## Density of states near the Fermi level and maximum shift of a host atom for a set of point defects in crystals that contain selenium

The table below lists the density of states near the Fermi level and maximum shift of a host atom of 15 point defects in crystals that contain selenium, calculated with r2SCAN+rVV10 in the unnamed plane-wave code.

```json
[
  {"crystal": "PdSe2", "crystal structure": "Pa-3", "defect": "Pd-on-Se antisite, cell of 24 atoms", "DOS within 0.4 eV of the Fermi level (states/eV per atom)": 0.57, "max. shift of a host atom (Å)": 0.2},
  {"crystal": "VCrP2Se8", "crystal structure": "C2", "defect": "Cr-on-P antisite, cell of 36 atoms", "DOS within 0.4 eV of the Fermi level (states/eV per atom)": 0.20, "max. shift of a host atom (Å)": 0.2},
  {"crystal": "NbWSe3S", "crystal structure": "Pmm2", "defect": "W vacancy (next to 2 S and 4 Se), cell of 23 atoms", "DOS within 0.4 eV of the Fermi level (states/eV per atom)": 0.43, "max. shift of a host atom (Å)": 0.2},
  {"crystal": "NbWSe4", "crystal structure": "P-6m2", "defect": "Se-on-W antisite, −2.4% biaxial strain in the (0001) plane, cell of 24 atoms", "DOS within 0.4 eV of the Fermi level (states/eV per atom)": 0.55, "max. shift of a host atom (Å)": 0.2},
  {"crystal": "W2Mo2Te7Se", "crystal structure": "Pm", "defect": "W vacancy (next to 1 Se, 5 Te and 2 W), cell of 23 atoms", "DOS within 0.4 eV of the Fermi level (states/eV per atom)": 0.39, "max. shift of a host atom (Å)": 0.5},
  {"crystal": "ZrMoSe4", "crystal structure": "P-6m2", "defect": "O interstitial, cell of 25 atoms", "DOS within 0.4 eV of the Fermi level (states/eV per atom)": 0.10, "max. shift of a host atom (Å)": 0.7},
  {"crystal": "TaWSe2S2", "crystal structure": "P3m1", "defect": "Ta vacancy, cell of 23 atoms", "DOS within 0.4 eV of the Fermi level (states/eV per atom)": 0.24, "max. shift of a host atom (Å)": 0.2},
  {"crystal": "V2Mo2Te7Se", "crystal structure": "P3m1", "defect": "Te vacancy (site 6 of 7), cell of 35 atoms", "DOS within 0.4 eV of the Fermi level (states/eV per atom)": 0.25, "max. shift of a host atom (Å)": 1.7},
  {"crystal": "TiMnSe3", "crystal structure": "Cm", "defect": "Ti vacancy, cell of 29 atoms", "DOS within 0.4 eV of the Fermi level (states/eV per atom)": 0.36, "max. shift of a host atom (Å)": 0.6},
  {"crystal": "Sn2TeSeS2", "crystal structure": "P3m1", "defect": "Se-on-S antisite (site 1 of 4), cell of 36 atoms", "DOS within 0.4 eV of the Fermi level (states/eV per atom)": 0.19, "max. shift of a host atom (Å)": 0.0},
  {"crystal": "NbW3Se8", "crystal structure": "P-6m2", "defect": "W-on-Se antisite (site 2 of 4), cell of 36 atoms", "DOS within 0.4 eV of the Fermi level (states/eV per atom)": 0.31, "max. shift of a host atom (Å)": 0.2},
  {"crystal": "TiMoSe2S2", "crystal structure": "P3m1", "defect": "Mo interstitial, cell of 25 atoms", "DOS within 0.4 eV of the Fermi level (states/eV per atom)": 0.37, "max. shift of a host atom (Å)": 3.0},
  {"crystal": "MoSnSe2S2", "crystal structure": "P3m1", "defect": "Se-on-Sn antisite (next to 6 Se), cell of 36 atoms", "DOS within 0.4 eV of the Fermi level (states/eV per atom)": 0.17, "max. shift of a host atom (Å)": 0.3},
  {"crystal": "TaW3Te4Se4", "crystal structure": "P3m1", "defect": "Se vacancy (site 3 of 4), cell of 35 atoms", "DOS within 0.4 eV of the Fermi level (states/eV per atom)": 0.34, "max. shift of a host atom (Å)": 1.8},
  {"crystal": "TaMoSe4", "crystal structure": "Cm", "defect": "Se vacancy (site 2 of 4), cell of 35 atoms", "DOS within 0.4 eV of the Fermi level (states/eV per atom)": 0.41, "max. shift of a host atom (Å)": 0.5}
]
```

Density of states near the Fermi level ranges from 0.10 states/eV per atom for the O interstitial in ZrMoSe4 up to 0.57 states/eV per atom for the Pd-on-Se antisite in PdSe2. In this set, knowing the density of states near the Fermi level of a crystal says little about its maximum shift of a host atom. Averaged over the 3 crystals that contain niobium, the density of states near the Fermi level is 0.43 states/eV per atom, against 0.30 states/eV per atom for the rest.